### Table of density and mean nearest-neighbour distance for crystals of space group Pmm2 that contain tungsten

Here we compare 10 crystals of space group Pmm2 that contain tungsten. We calculate their density and mean nearest-neighbour distance with PET-OMat-S, using UPET. The formula gives the mean atomic mass directly, independent of the calculations.

```
crystal    density (g/cm³)  mean nearest-neighbour distance (Å)  mean atomic mass (u)
TiNi3Cu3W             9.85                                 2.52                    75
PtIr5W6              20.52                                 2.73                   188
Ni2WMo               12.47                                 2.61                    99
NiW                  14.92                                 2.57                   121
Ti2Al5W               5.47                                 2.71                    52
ZrWMo2Si4             7.57                                 2.53                    72
TiCo3Ni3W            10.41                                 2.51                    73
TiWN2                10.79                                 2.16                    65
CuPtW2               17.44                                 2.71                   157
Al4Co2WMo             7.56                                 2.59                    63
```

PtIr5W6 has the highest density in the table, 20.52 g/cm³, and Ti2Al5W has the lowest density, 5.47 g/cm³. Where the mean atomic mass is higher, the density tends to be higher too. The tendency fails for TiNi3Cu3W against TiWN2: the mean atomic mass of TiNi3Cu3W is higher (75 u versus 65 u), and still its density is lower (9.85 g/cm³ versus 10.79 g/cm³). TiNi3Cu3W has heavier atoms, yet it is the less dense of the two. The reason is that its atoms take up more room, 12.6 Å³ against 10.0 Å³ for TiWN2. Density is the mean atomic mass divided by the volume per atom, so the extra volume outweighs the extra mass.

These calculations do not show which of the crystals can actually be made, and some are known only on paper.